Results for films that contain nickel: work function and density of states near the Fermi level

Below are 10 films that contain nickel with their work function and density of states near the Fermi level, as calculated in SIESTA with RPBE. The crystal structures had been relaxed with PBEsol before these calculations.

| crystal | crystal structure | film | work function (eV) | DOS within 0.2 eV of the Fermi level (states/eV per atom) |
|---|---|---|---|---|
| NiIrSi2(110) | Pmm2 | 4.5 Å | 4.8 | 0.55 |
| ZrTiNiSi3(010) | Amm2 | 5.6 Å | 3.9 | 1.01 |
| NiSi2(111) | fluorite | 9.3 Å | 4.3 | 0.33 |
| NiCu(11-20) | R-3m | 7.4 Å | 3.9 | 0.98 |
| NiSi(001) | Pnma | 8.3 Å | 4.2 | 0.44 |
| CoNi2Si6(001) | Immm | 17.0 Å | 4.6 | 0.17 |
| FeNi(110) | P4/mmm | 3.5 Å | 4.1 | 0.95 |
| FeNiB2(010) | Amm2 | 4.3 Å | 4.3 | 0.72 |
| SrNi2As2(101) | I4/mmm | 7.6 Å | 4.1 | 0.60 |
| Al4Ni3(001) | C2/m | 4.5 Å | 4.0 | 0.61 |

Looking at the 5 crystals that contain silicon, their work function averages 4.4 eV. The other crystals average 4.1 eV. There is a rough trend that the density of states near the Fermi level is lower where the work function is larger. NiIrSi2(110) and NiSi2(111) go the other way. Although the work function of NiIrSi2(110) (4.8 eV) is larger than that of NiSi2(111) (4.3 eV), the density of states near the Fermi level of NiIrSi2(110) (0.55 states/eV per atom) is higher than that of NiSi2(111) (0.33 states/eV per atom).